Calculated defect formation energy, maximum shift of a host atom, outward shift of the neighbours and density of states near the Fermi level for point defects in crystals that contain nitrogen

This memo reports defect formation energy, maximum shift of a host atom, outward shift of the neighbours and density of states near the Fermi level for 8 point defects in crystals that contain nitrogen. All values come from PBE calculations in VASP.

```
crystal  crystal structure                                              defect  defect formation energy (eV)  max. shift of a host atom (Å)  mean outward shift of neighbours (Å)  DOS within 0.4 eV of the Fermi level (states/eV per atom)
Ti2N              P4_2/mnm                         N vacancy, cell of 23 atoms                         4.258                           0.06                                 0.028                                                      0.640
TaNbN                 P31m           N vacancy (site 1 of 2), cell of 26 atoms                         3.233                           0.02                                 0.007                                                      0.509
W3MoN4                  Cm           N vacancy (next to 6 W), cell of 23 atoms                        -0.151                           0.04                                -0.027                                                      0.448
TaMo3N4              P-3m1                        Ta vacancy, cell of 31 atoms                         0.615                           0.09                                 0.017                                                      0.387
TaNbN2                  Cm          Ta vacancy (3-fold site), cell of 23 atoms                         4.307                           0.09                                 0.080                                                      0.265
TaN                  P-62m          Ta vacancy (6-fold site), cell of 35 atoms                         1.129                           0.11                                 0.064                                                      0.200
In3AsPN               P3m1                        As vacancy, cell of 23 atoms                         1.294                           0.32                                -0.168                                                      0.174
Hf3CN2               P-3m1  Hf vacancy (next to 3 C and 3 N), cell of 23 atoms                         4.342                           0.12                                 0.095                                                      0.163
```

The Hf vacancy in Hf3CN2 tops the table in defect formation energy with 4.342 eV. The N vacancy in W3MoN4 sits at the bottom with -0.151 eV. Crystals with a larger outward shift of the neighbours mostly have a higher defect formation energy as well. The trend fails for the Ta vacancy in TaMo3N4 against the As vacancy in In3AsPN: the Ta vacancy in TaMo3N4 leads in outward shift of the neighbours (0.017 Å against -0.168 Å), but its defect formation energy is lower (0.615 eV against 1.294 eV).

We treat the defects as neutral and take their energies for atoms exchanged with the pure elements.